# Maximum shift of a host atom and outward shift of the neighbours of point defects in crystals that contain silicon

Tersoff calculations in LAMMPS gave the maximum shift of a host atom and outward shift of the neighbours listed here for 11 point defects in crystals that contain silicon.

| crystal | crystal structure | defect | max. shift of a host atom (Å) | mean outward shift of neighbours (Å) |
|---|---|---|---|---|
| SiGe3 | R3m | Si-on-Ge antisite (next to 3 Ge and 1 Si), cell of 28 atoms | 0.034 | -0.03 |
| Si3Ge5 | P3m1 | Si-on-Ge antisite (site 1 of 5), cell of 32 atoms | 0.036 | -0.03 |
| Si13Ge | R3m | Ge-on-Si antisite (site 7 of 13), cell of 42 atoms | 0.038 | 0.03 |
| Si5Ge | P-3m1 | Ge-on-Si antisite (site 1 of 5), cell of 48 atoms | 0.038 | 0.03 |
| SiC | Cmc2_1 | Si vacancy (site 1 of 2), +2% biaxial strain in the (11-20) plane, cell of 31 atoms | 0.103 | 0.07 |
| SiGe5 | C222_1 | Ge vacancy (site 2 of 4), cell of 23 atoms | 0.178 | 0.11 |
| SiO2 | C2/c | O vacancy (site 3 of 5), cell of 23 atoms | 0.208 | 0.21 |
| Si3Ge2 | Imm2 | Si vacancy (site 3 of 6), cell of 29 atoms | 0.247 | 0.19 |
| Si2Ge | P3m1 | Ge vacancy (site 1 of 4), cell of 47 atoms | 0.673 | -0.12 |
| SiGe | Imm2 | Si vacancy (next to 2 Ge and 2 Si), −1% biaxial strain in the (001) plane, cell of 31 atoms | 0.823 | 0.18 |
| Si7Ge5 | P3m1 | Si vacancy (site 6 of 7), cell of 35 atoms | 2.457 | -0.59 |

At the extremes of outward shift of the neighbours stand the O vacancy in SiO2 with 0.21 Å and the Si vacancy in Si7Ge5 with -0.59 Å. In this table, maximum shift of a host atom and outward shift of the neighbours show no clear relation.